For 11 crystals of space group P4/mmm, the Poisson's ratio, bulk modulus and density listed here were obtained from calculations with PBE, carried out in SIESTA 5.4.2.

| crystal | Poisson's ratio | bulk modulus (GPa) | density (g/cm³) |
|---|---|---|---|
| CoRu2W | 0.27 | 307 | 13.642 |
| PdPt | 0.38 | 209 | 16.280 |
| Al3Cu | 0.28 | 94 | 3.983 |
| SnPbF4 | 0.38 | 79 | 6.460 |
| Zn2TeSe | 0.29 | 70 | 6.514 |
| Mg2AsH | 0.23 | 58 | 3.063 |
| La2MgZn | 0.26 | 41 | 5.316 |
| Li2MgSb | 0.17 | 37 | 3.330 |
| K2AlF5 | 0.27 | 33 | 2.491 |
| Li2MgSn | 0.23 | 31 | 3.334 |
| KNaH2 | 0.19 | 17 | 1.392 |

In general, a higher Poisson's ratio is accompanied by a higher density, though the relation is not strict. An exception is found in K2AlF5 and Li2MgSn. The Poisson's ratio of K2AlF5 is higher (0.27 against 0.23), but its density, at 2.491 g/cm³, is lower than that of Li2MgSn, at 3.334 g/cm³. Of the crystals listed, 4 contain magnesium. Their mean Poisson's ratio is 0.22, compared with 0.29 for the others.

With PBE, volumes tend to come out slightly too large. The densities are correspondingly somewhat too low.